Below are 10 films with (11-20) faces. The columns give their density of states near the Fermi level and work function. These values come from WC calculations in SIESTA. Before these calculations, the structures had been relaxed with PBE.

| crystal | crystal structure | film | DOS within 0.2 eV of the Fermi level (states/eV per atom) | work function (eV) |
|---|---|---|---|---|
| CoAg(11-20) | R-3m | 4.1 Å | 1.2 | 4.14 |
| GeSnC2(11-20) | R3m | 5.1 Å | 0.3 | 4.40 |
| TiNb3C2N2(11-20) | P-6m2 | 7.6 Å | 0.7 | 3.63 |
| InAg(11-20) | WC type | 4.9 Å | 0.6 | 4.16 |
| ScVC2(11-20) | R-3m | 6.1 Å | 0.2 | 3.20 |
| BaNa9(11-20) | P-6m2 | 5.8 Å | 0.6 | 1.79 |
| ZrHfN2(11-20) | P-6m2 | 7.9 Å | 0.5 | 3.25 |
| HfTa3V2C6(11-20) | – | 9 Å, Hf at the surface | 0.5 | 3.39 |
| TaN(11-20) | WC type | 8.9 Å | 0.5 | 4.21 |
| ZnCo3Si5(11-20) | P3m1 | 5.7 Å | 0.6 | 4.56 |

The work function does not follow the density of states near the Fermi level in any clear way here. The largest work function belongs to ZnCo3Si5(11-20), with 4.56 eV. The smallest belongs to BaNa9(11-20), with 1.79 eV.